The table below lists the density of states near the Fermi level, Fermi velocity and maximum atomic spin moment I have calculated so far for 8 crystals that contain nickel, using vdW-DF in SIESTA 5.4.2. For the structures I used geometries previously relaxed with PBE.

```
crystal  structure  DOS within 0.2 eV of the Fermi level (states/eV per atom)  mean Fermi velocity (×10⁵ m/s)  max. spin moment of an atom (μB)
FeNi2Pt       P4mm                                                      1.169                           2.924                               2.8
NiPd          R-3m                                                      1.638                           2.758                               0.8
CoNi2Pd      P-6m2                                                      1.272                           2.658                               1.7
MnNi        P4/mmm                                                      0.739                           3.424                               3.6
CoNi2Pt       P4mm                                                      1.323                           2.753                               1.8
FeNi        P4/nmm                                                      0.864                           3.131                               2.6
CrNi3         R-3m                                                      1.561                           2.363                               0.3
Ni2PdPt       P4mm                                                      1.407                           2.645                               0.7
```

I see a general tendency for a higher Fermi velocity to go with a larger maximum atomic spin moment. I note an exception in NiPd compared with CoNi2Pd: its Fermi velocity is higher (2.758 ×10⁵ m/s versus 2.658 ×10⁵ m/s), while its maximum atomic spin moment is smaller (0.8 μB versus 1.7 μB). The Fermi velocity ranges from 2.363 ×10⁵ m/s for CrNi3 to 3.424 ×10⁵ m/s for MnNi.